## Calculated density and density of states near the Fermi level of crystals that contain silicon

We calculated the density and density of states near the Fermi level of 15 crystals that contain silicon with r2SCAN. The runs were done in VASP. The table shows the results. The mean atomic mass comes from the formula, not from the calculations.

| crystal | density (g/cm³) | mean atomic mass (u) | DOS within 0.2 eV of the Fermi level (states/eV per atom) |
|---|---|---|---|
| Pt2Ir2SiGe3 (Pm) | 13.5 | 127.57 | 0.138 |
| TaWSiC (Pmm2) | 12.4 | 101.22 | 0.393 |
| W2MoSi3Ge3 (I4mm) | 9.9 | 85.09 | 0.118 |
| Ru2SiGe (P4/mmm) | 9.6 | 75.71 | 0.152 |
| NbW2Si3Ge3 (I4mm) | 9.6 | 84.75 | 0.234 |
| Ni3PdSiGe (P3m1) | 8.8 | 63.87 | 0.531 |
| Zr2TaWSi4 (Pm) | 8.5 | 82.45 | 0.462 |
| HfSi2 (I4/mmm) | 8.2 | 78.22 | 0.575 |
| SiPb7 (P3m1) | 7.9 | 184.81 | 0.306 |
| CoIrRuSi6 (Imm2) | 6.9 | 57.86 | 0.288 |
| Ti2TaNbSi4 (Pmmm) | 6.6 | 60.24 | 0.401 |
| TiMoSi2Ge2 (F222) | 6.5 | 57.54 | 0.388 |
| HfTi2V2Si3 (Pmmm) | 6.5 | 57.55 | 0.691 |
| Ti3Co3Si2Ge (P-62m) | 6.4 | 49.91 | 0.685 |
| TiPdSi2 (P4/mmm) | 6.2 | 52.61 | 0.446 |

The largest value of the density is 13.5 g/cm³, for Pt2Ir2SiGe3. The smallest is 6.2 g/cm³, for TiPdSi2. Crystals with a higher density mostly have a higher mean atomic mass.

One exception is Ru2SiGe. It has a higher density than SiPb7 (9.6 g/cm³ against 7.9 g/cm³), but a lower mean atomic mass (75.71 u against 184.81 u). Why is SiPb7 less dense than Ru2SiGe although its atoms are heavier? Its atoms take more room: 38.784 Å³ against 13.031 Å³. Density is mean atomic mass over volume per atom, so this decides it. Among the crystals, 5 contain titanium. On average, their density is 6.4 g/cm³. The remaining crystals average 9.5 g/cm³.